### Calculated minimum optical phonon frequency and lattice thermal conductivity at 300 K for crystals of space group P-3m1

Using PBEsol in Quantum ESPRESSO, the minimum optical phonon frequency and lattice thermal conductivity at 300 K were calculated for 12 crystals of space group P-3m1, and the results are tabulated below. Mean atomic masses are given for reference and follow from the formulae.

```
crystal,min. optical phonon at Γ (cm⁻¹),mean atomic mass (u),lattice thermal conductivity at 300 K (W/(m K))
Al2GaN3,170.2,28,20.24
Zr2SN2,161.5,49,15.02
Sc2InN3,119.8,41,11.87
La2SO2,105.5,68,11.42
Li2SnN2,255.1,32,11.07
CaZn2N2,152.2,40,9.44
AlIn2N3,112.6,50,7.54
MgZn2O3,117.7,34,7.35
CaZn2P2,89.3,47,6.79
Y2O3,139.8,45,5.48
CaCd2P2,76.4,65,3.44
La2S3,79.8,75,2.71
```

Li2SnN2 has the highest minimum optical phonon frequency (255.1 cm⁻¹), while CaCd2P2 has the lowest minimum optical phonon frequency (76.4 cm⁻¹). As a tendency, a higher minimum optical phonon frequency goes with a lower mean atomic mass.

For Zr2SN2 and MgZn2O3 the order is different: Zr2SN2 has the higher minimum optical phonon frequency (161.5 cm⁻¹ versus 117.7 cm⁻¹), while its mean atomic mass (49 u) is higher than that of MgZn2O3 (34 u). The 6 crystals that contain nitrogen have a mean minimum optical phonon frequency of 161.9 cm⁻¹, against 101.4 cm⁻¹ for the others.